The following table gives the calculated elastic constant C44, lattice parameter a, linear thermal expansion coefficient at 300 K and Fermi velocity for each of 6 crystals with the Heusler structure that contain ruthenium. All values were obtained with PBEsol in Quantum ESPRESSO.

| crystal | C44 (GPa) | a (Å) | linear thermal expansion at 300 K (×10⁻⁶/K) | mean Fermi velocity (×10⁵ m/s) |
|---|---|---|---|---|
| AlGaRu2 | 136 | 5.9633 | 8.8 | 5.070 |
| Al2NiRu | 124 | 5.8393 | 9.1 | 4.531 |
| Ga2IrRu | 105 | 5.9953 | 9.4 | 7.454 |
| LiAl2Ru | 107 | 5.9768 | 10.5 | 7.327 |
| LiGa2Ru | 95 | 5.9807 | 12.5 | 7.194 |
| LiIn2Ru | 77 | 6.4192 | 13.3 | 6.471 |

The elastic constant C44 and the linear thermal expansion coefficient at 300 K tend to move in opposite directions: where the elastic constant C44 is higher, the linear thermal expansion coefficient at 300 K is mostly smaller. One exception is LiAl2Ru. Its elastic constant C44 of 107 GPa exceeds the 105 GPa of Ga2IrRu, while its linear thermal expansion coefficient at 300 K, at 10.5 ×10⁻⁶/K, is larger than that of Ga2IrRu, at 9.4 ×10⁻⁶/K.